## Maximum atomic spin moment and maximum gap near the Fermi level across a set of point defects in crystals that contain oxygen

For 10 point defects in crystals that contain oxygen, we collect here the maximum atomic spin moment and maximum gap near the Fermi level as calculated with vdW-DF-C09 using SIESTA. The crystal structures had been relaxed beforehand with PBEsol.

```
crystal	crystal structure	defect	max. spin moment of an atom (μB)	max. gap near the Fermi level (eV)
Mg2SiO4	spinel	12.5% Ga	0.095	4.66
ZrO2	I4_1/amd	Y-doped, cell of 30 atoms	0.098	3.88
Na2SeO3	P321	Na vacancy (site 2 of 3), cell of 35 atoms	0.113	4.08
TiO2	P3_121	Cl-doped, cell of 27 atoms	0.270	3.40
Al2H2SO3	–	Al vacancy (4-fold site), sheet, cell of 31 atoms	0.292	2.59
TiPbBi2O6	R3	Li interstitial, cell of 31 atoms	0.294	0.86
ScInCdO4	R3m	Cd vacancy, cell of 27 atoms	0.439	1.45
CaH12I2O6	P321	Se-doped, cell of 42 atoms	0.647	2.32
ScAlCu2O4	P2/m	Cu-on-Al antisite, cell of 32 atoms	0.648	1.79
Na2WO4	spinel	W vacancy, cell of 55 atoms	1.450	2.19
```

There is a general trend for the maximum gap near the Fermi level to be smaller where the maximum atomic spin moment is larger. Still, there are departures from the trend, such as the W vacancy in Na2WO4 and the Li interstitial in TiPbBi2O6. Here the W vacancy in Na2WO4 has the larger maximum atomic spin moment, at 1.450 μB against 0.294 μB, while its maximum gap near the Fermi level is larger, at 2.19 eV against 0.86 eV. The largest maximum atomic spin moment in the table belongs to the W vacancy in Na2WO4 (1.450 μB), and the smallest to Mg2SiO4 with 12.5% Ga (0.095 μB). With a maximum atomic spin moment of 0.292 μB for the Al vacancy in Al2H2SO3 and 0.294 μB for the Li interstitial in TiPbBi2O6, the two are almost alike in this respect, but their maximum gap near the Fermi level is quite different: 2.59 eV against 0.86 eV.